**Silver-doped crystals and their change in volume per atom and distance to the site's neighbours**

Below are 11 silver-doped crystals. The columns give their change in volume per atom and distance to the site's neighbours. These values come from SevenNet-l3i5+D3(BJ) calculations in SevenNet.

| crystal | crystal structure | defect | change in volume (%) | mean distance to neighbours (Å) |
|---|---|---|---|---|
| KMgAs | Pmmn | Ag-doped, −3% biaxial strain in the (100) plane, cell of 24 atoms | -0.512 | 2.78 |
| Cd3Hg3Te4Se2 | P3m1 | Ag-doped, cell of 36 atoms | -0.604 | 2.70 |
| Cd3TeSe2 | P6_3mc | Ag-doped, cell of 36 atoms | -0.402 | 2.65 |
| Mg3SeS2 | P3m1 | Ag-doped, cell of 24 atoms | 0.475 | 2.56 |
| CdSnP2 | I-42d | Ag-doped, cell of 32 atoms | -0.753 | 2.51 |
| CuInS2 | I-42d | Ag-doped, cell of 32 atoms | 1.945 | 2.50 |
| Zn3P2 | P4_2/nmc | Ag-doped, cell of 40 atoms | 0.881 | 2.47 |
| Cu2BrCl | P4_2cm | Ag-doped, cell of 32 atoms | 1.909 | 2.47 |
| CaF2 | Pnma | Ag-doped, cell of 24 atoms | 0.271 | 2.35 |
| MgZnO2 | Pmc2_1 | Ag-doped, cell of 32 atoms | 1.934 | 2.27 |
| GeO2 | Pbcn | Ag-doped, cell of 24 atoms | 3.890 | 2.06 |

The distance to the site's neighbours mostly falls as the change in volume per atom grows. A few crystals may break this pattern. An exception: Ag-doped CuInS2 has a change in volume per atom of 1.945 %, above the 0.271 % of Ag-doped CaF2. Its distance to the site's neighbours, 2.50 Å, is larger than the 2.35 Å of Ag-doped CaF2.